# Computed volume per atom, minimum direct gap and effective electron mass across crystals of space group C2

We calculated the volume per atom, minimum direct gap and effective electron mass for 19 crystals of space group C2 using PBEsol in VASP, and the results are gathered in the table.

```
crystal      volume per atom (Å³)  minimum direct gap (eV)  electron mass (mₑ)
Al3InHg2Se8                 25.95                    1.234                 0.1
Y2ScIn3N6                   12.95                    1.374                 0.2
Al2CdTe2Se2                 28.56                    1.519                 0.2
YSc2In3N6                   12.43                    1.661                 0.2
Mg6TeSe3S2                  25.90                    2.311                 0.2
AlAgAs2P2                   20.36                    1.148                 0.2
MgGe3O7                     11.17                    2.942                 0.3
HfSi2Ge3N8                  11.10                    1.850                 0.3
Sc6GaInN8                   11.18                    0.878                 0.4
K2Hg3Si2S8                  25.06                    2.046                 0.4
ZrSi3Ge2N8                  10.96                    1.849                 0.5
Ge2CO6                      11.14                    3.760                 0.5
ScGaSi2O7                   10.88                    4.149                 0.6
HfSiO4                      22.94                    4.886                 0.7
CsCuH2O2                    17.61                    2.468                 0.7
Hf2SiGeO8                   23.78                    4.684                 0.7
ZrSnO4                      25.18                    2.701                 0.8
Sc2Cu2SeS3                  21.03                    1.290                 0.9
Pb3As2O8                    15.19                    3.281                 1.2
```

At 28.56 Å³, Al2CdTe2Se2 tops the table in volume per atom, while ScGaSi2O7 sits at the bottom with 10.88 Å³. Knowing the volume per atom of a crystal here tells you little about its effective electron mass, because the two do not track each other in any clear way. For the 4 entries that contain selenium, the volume per atom averages 25.36 Å³. For all other entries the average is 16.13 Å³.